## Computed band gaps of crystals of four elements

For 11 crystals of four elements, the band gaps were computed with GPAW using SCAN. The values are collected in the table below. Geometries were taken from an earlier relaxation with PBEsol. Unlike the other columns, the mean atomic mass requires no calculation, since it is fixed by the formula.

\begin{tabular}{lrr}
\hline
crystal & band gap (eV) & mean atomic mass (u) \\
\hline
Y3SiGeF (Pmm2) & 0.0 & 64 \\
VMoSi3Ge (Amm2) & 0.0 & 51 \\
ZrMoSi3Ge (Amm2) & 0.0 & 57 \\
GeSnPbC (P3m1) & 0.0 & 103 \\
Rb2NaAuO (P4/mmm) & 0.8 & 81 \\
LiTa2CuO6 (R32) & 1.0 & 53 \\
Cd5PbTeSe5 (Cm) & 1.4 & 108 \\
Al2GaInP4 (Cm) & 1.8 & 45 \\
Sr2ZrTiO6 (P4/mmm) & 2.3 & 41 \\
MgZn2SeS2 (P3m1) & 2.3 & 50 \\
Mg2SiGeO6 (R3) & 5.4 & 25 \\
\hline
\end{tabular}

The table shows a general tendency for the band gap to decrease with increasing mean atomic mass, even if individual crystals depart from it. A comparison of Cd5PbTeSe5 with VMoSi3Ge runs the other way. With 108 u against 51 u, the mean atomic mass of Cd5PbTeSe5 is higher, while its band gap, 1.4 eV against 0.0 eV, is larger. Averaged over the 4 crystals that contain oxygen, the band gap is 2.4 eV, whereas the others average 0.8 eV.